Calculated outward shift of the neighbours and maximum shift of a host atom for platinum vacancies

Below are outward shift of the neighbours and maximum shift of a host atom for 14 platinum vacancies. Every value is a calculated result. The calculations used EAM and were run in LAMMPS.

```
crystal    crystal structure                                                defect  mean outward shift of neighbours (Å)  max. shift of a host atom (Å)
Al2Pt           antifluorite                          Pt vacancy, cell of 47 atoms                                  -0.3                           0.27
Al2NiCuPt               P3m1                          Pt vacancy, cell of 29 atoms                                  -0.2                           1.06
FeNi2Pt                 Cmmm                          Pt vacancy, cell of 31 atoms                                  -0.1                           0.16
CoNiPt2                 Cmmm            Pt vacancy (site 1 of 2), cell of 31 atoms                                  -0.1                           0.08
FePt                  P4/mmm                          Pt vacancy, cell of 31 atoms                                  -0.1                           0.08
CoPt                  P4/mmm                          Pt vacancy, cell of 31 atoms                                  -0.1                           0.08
FeNi6Pt                Fm-3m                          Pt vacancy, cell of 31 atoms                                  -0.1                           0.05
Pd2Pt                  P-3m1                          Pt vacancy, cell of 23 atoms                                   0.0                           0.09
PdPt                    R-3m                          Pt vacancy, cell of 31 atoms                                   0.0                           0.06
Fe6NiPt                Fm-3m                          Pt vacancy, cell of 31 atoms                                   0.0                           0.04
PdPt2                 I4/mmm                          Pt vacancy, cell of 26 atoms                                   0.0                           0.05
AgPt                    R-3m                          Pt vacancy, cell of 31 atoms                                   0.0                           0.07
AuPt7                  Fm-3m          Pt vacancy (next to 12 Pt), cell of 31 atoms                                   0.0                           0.03
Au3Pt5                I4/mmm  Pt vacancy (next to 4 Au and 8 Pt), cell of 31 atoms                                   0.0                           0.04
```

The maximum shift of a host atom is largest for the Pt vacancy in Al2NiCuPt (1.06 Å) and smallest for the Pt vacancy in AuPt7 (0.03 Å). The data show an inverse tendency. A larger outward shift of the neighbours generally comes with a smaller maximum shift of a host atom. The Pt vacancy in Pd2Pt and the Pt vacancy in FeNi6Pt are an example of an exception. Although the outward shift of the neighbours of the Pt vacancy in Pd2Pt is larger, at 0.0 Å against -0.1 Å, its maximum shift of a host atom is larger, at 0.09 Å against 0.05 Å.